Calculated minimum direct gaps of crystals of three elements

I calculated the minimum direct gaps for 14 crystals of three elements with WC, using Elk, and list the results below. The geometries come from a prior relaxation with PBE. I did not calculate the mean atomic mass. It follows from the chemical formula.

| crystal | minimum direct gap (eV) | mean atomic mass (u) |
|---|---|---|
| KBiO2 (R-3m) | 1.648 | 70.0 |
| BaBrCl (P4/nmm) | 4.295 | 84.2 |
| Ag3SI (R3) | 0.742 | 96.5 |
| PbTiO3 (cubic perovskite) | 1.617 | 60.6 |
| Na3CuBr4 (P-43m) | 1.746 | 56.5 |
| AgHF2 (R-3m) | 1.663 | 36.7 |
| SiGeO4 (Cmmm) | 2.631 | 27.5 |
| ScAlN2 (P3m1) | 3.113 | 25.0 |
| Al2AsP (P3m1) | 1.791 | 40.0 |
| GaB3P4 (P-43m) | 0.342 | 28.3 |
| Cd2SeS (P3m1) | 0.523 | 84.0 |
| SrIBr (P4/nmm) | 3.213 | 98.1 |
| RbTaO3 (Amm2) | 3.026 | 62.9 |
| CsPbF3 (cubic perovskite) | 2.881 | 79.4 |

The minimum direct gap is largest for BaBrCl and smallest for GaB3P4. I see no clear relation between minimum direct gap and mean atomic mass in this table. With minimum direct gap values of 1.648 eV and 1.663 eV, KBiO2 and AgHF2 are almost equal in this respect, yet their mean atomic mass differs clearly: 70.0 u against 36.7 u.